The table below gives the maximum zone-centre phonon frequency without LO shift, elastic constant C11 and density of 15 crystals that contain copper, calculated with PET-OMat-S in UPET.

```
crystal,"max. phonon at Γ, no LO shift (cm⁻¹)",C11 (GPa),density (g/cm³)
CoCuAgMo (F-43m),213.8,244.56,9.829
CuSbS2 (R3m),297.9,37.70,4.578
CuPtW6 (Pm-3),245.9,507.82,18.075
KNbCuN2 (P-4m2),437.1,110.50,4.237
Al3CuPtRh3 (P4mm),372.2,251.64,9.892
GaCuSn (I4mm),135.1,76.21,7.380
AlCuAg (half-Heusler),225.4,94.02,6.357
Ni3Cu7Ag2 (P-4m2),246.2,176.45,9.279
Cu2PbAsP (P4mm),237.3,70.03,6.894
Cu3SbTe4 (Pm-3m),204.0,131.32,7.170
CuAuSn2 (P-6m2),220.5,95.08,9.569
CuAuPd2Sn2 (P-3m1),156.1,138.46,11.161
Cu3AgPt2 (P3m1),247.0,278.45,13.438
KCuWN2 (P-4m2),485.1,51.11,6.142
Cu5Ru (R-3m),261.8,271.44,8.744
```

Crystals with a higher density tend, on the whole, to have a higher elastic constant C11 as well. An exception can be seen in Cu2PbAsP, whose density (6.894 g/cm³) is higher than that of KNbCuN2 (4.237 g/cm³), while its elastic constant C11 (70.03 GPa) is lower than that of KNbCuN2 (110.50 GPa). A further exception concerns CuAuPd2Sn2 and Cu5Ru: CuAuPd2Sn2 has the higher density of the two (11.161 g/cm³ against 8.744 g/cm³), yet its elastic constant C11 is lower than that of Cu5Ru (138.46 GPa against 271.44 GPa). The mean elastic constant C11 is 345.97 GPa for the 3 crystals that contain platinum, against 124.74 GPa for the rest. Of the crystals in the table, CuPtW6 has the highest elastic constant C11, at 507.82 GPa, and CuSbS2 has the lowest elastic constant C11, at 37.70 GPa.